### Results for crystals that contain carbon: densities of states near the Fermi level

The table below covers 7 crystals that contain carbon. Its columns give the densities of states near the Fermi level. None of these values was measured. They come from LDA calculations in Quantum ESPRESSO. The crystal structures were relaxed beforehand with a different method, rev-vdW-DF2. Mean atomic mass comes straight from the chemical formula, not from the calculations.

```json
[
  {"crystal": "Si3Ge2C5", "structure": "R3m", "DOS within 0.2 eV of the Fermi level (states/eV per atom)": 0.13, "mean atomic mass (u)": 28.96},
  {"crystal": "Si3Ge2PbC2", "structure": "P3m1", "DOS within 0.2 eV of the Fermi level (states/eV per atom)": 0.18, "mean atomic mass (u)": 57.59},
  {"crystal": "Ge2PbC3", "structure": "P3m1", "DOS within 0.2 eV of the Fermi level (states/eV per atom)": 0.18, "mean atomic mass (u)": 64.75},
  {"crystal": "GePb4C3", "structure": "R3m", "DOS within 0.2 eV of the Fermi level (states/eV per atom)": 0.22, "mean atomic mass (u)": 117.18},
  {"crystal": "Si3Sn2Pb2C3", "structure": "R3m", "DOS within 0.2 eV of the Fermi level (states/eV per atom)": 0.32, "mean atomic mass (u)": 77.21},
  {"crystal": "Tl4GeC2", "structure": "R3m", "DOS within 0.2 eV of the Fermi level (states/eV per atom)": 0.39, "mean atomic mass (u)": 130.60},
  {"crystal": "SnC", "structure": "rock salt", "DOS within 0.2 eV of the Fermi level (states/eV per atom)": 0.44, "mean atomic mass (u)": 65.36}
]
```

Compare the mean atomic mass with the density of states near the Fermi level. On the whole, a higher mean atomic mass comes with a higher density of states near the Fermi level. Compare GePb4C3 with SnC. The mean atomic mass is 117.18 u for GePb4C3 and 65.36 u for SnC. By the tendency, you would expect the opposite of what we find: the density of states near the Fermi level of GePb4C3 is lower, 0.22 states/eV per atom against 0.44 states/eV per atom. Ge2PbC3 (64.75 u) and SnC (65.36 u) are nearly level in the mean atomic mass. In the density of states near the Fermi level they are clearly apart, at 0.18 states/eV per atom and 0.44 states/eV per atom. The density of states near the Fermi level spans a range from 0.13 states/eV per atom for Si3Ge2C5 to 0.44 states/eV per atom for SnC.